**Calculated density, formation energy and lattice parameter a for crystals of space group P3m1 that contain germanium**

The following table covers 9 crystals of space group P3m1 that contain germanium. It shows their calculated density, formation energy and lattice parameter a, obtained with MS2 in VASP 6.6.1. The mean atomic mass follows from the formula alone. No calculation of the crystal is needed for it.

```
crystal   density (g/cm³)  formation energy (eV/atom)  mean atomic mass (u)  a (Å)
Ge5Pb3              6.988                       0.269                 123.1   4.34
Ge5Sn2Pb            6.061                       0.166                 101.0   4.23
Ge5Sn3              5.490                       0.049                  89.9   4.24
SiGe5Sn2            5.130                       0.092                  78.6   4.15
Ge5Sn2C             5.662                       0.332                  76.6   3.96
Si3Ge5              4.266                       0.039                  55.9   3.94
SiGe                3.909                       0.044                  50.4   3.92
Si3Ge4C             4.235                       0.374                  48.3   3.75
MgGeN2              4.305                      −0.442                  31.2   3.22
```

For most crystals here, the density and the mean atomic mass change in the same direction. A higher density usually comes with a higher mean atomic mass. MgGeN2 and SiGe go against this tendency. MgGeN2 has the higher density of the two (4.305 g/cm³ and 3.909 g/cm³), but its mean atomic mass of 31.2 u is lower than that of SiGe, which is 50.4 u. At first sight it is odd that SiGe is less dense than MgGeN2, since its atoms are heavier. The volume per atom explains it. It is 21.39 Å³ for SiGe and 12.05 Å³ for MgGeN2. Because density is mass over volume, this difference outweighs the larger mass. For the density, the two ends of the range are Ge5Pb3 and SiGe. Ge5Pb3 sits at the top with 6.988 g/cm³, and SiGe sits at the bottom with 3.909 g/cm³. Of the crystals in the table, 4 contain silicon. These have a mean density of 4.385 g/cm³. The other crystals have a mean of 5.701 g/cm³.